The following table contains calculated lattice parameter c and volume per atom for 16 crystals of space group C222_1 that contain oxygen. All calculations used MACE-MPA-0 and were run in MACE.

| crystal | c (Å) | volume per atom (Å³) |
|---|---|---|
| SnO2 | 9.6901 | 23.306 |
| SrMnO3 | 9.2615 | 12.284 |
| GeO2 | 8.8577 | 17.289 |
| SiO2 | 8.4037 | 15.802 |
| La3TaO7 | 7.8424 | 15.486 |
| Y3TaO7 | 7.5030 | 13.698 |
| LuSc2TaO7 | 7.3023 | 11.997 |
| AlPO4 | 7.2338 | 16.049 |
| GaPO4 | 7.1552 | 15.550 |
| Sc3TaO7 | 7.1228 | 11.977 |
| Na2ZnSiO4 | 7.1023 | 13.338 |
| Na2MgSiO4 | 7.0477 | 13.418 |
| CO2 | 6.9299 | 8.320 |
| NaLiAl2O4 | 6.7471 | 12.049 |
| Li2CdSiO4 | 6.4274 | 12.260 |
| Li2AlGaO4 | 6.3991 | 11.324 |

Across the table, the lattice parameter c is largest for SnO2 (9.6901 Å) and smallest for Li2AlGaO4 (6.3991 Å). There is a broad tendency for the lattice parameter c to increase with the volume per atom: entries with a larger volume per atom mostly show a larger lattice parameter c.

AlPO4 and SrMnO3 depart from this trend: AlPO4 has the larger volume per atom (16.049 Å³ against 12.284 Å³), yet its lattice parameter c is smaller (7.2338 Å against 9.2615 Å). Although the volume per atom is nearly identical for SrMnO3 (12.284 Å³) and Li2CdSiO4 (12.260 Å³), their lattice parameters c differ markedly, at 9.2615 Å and 6.4274 Å.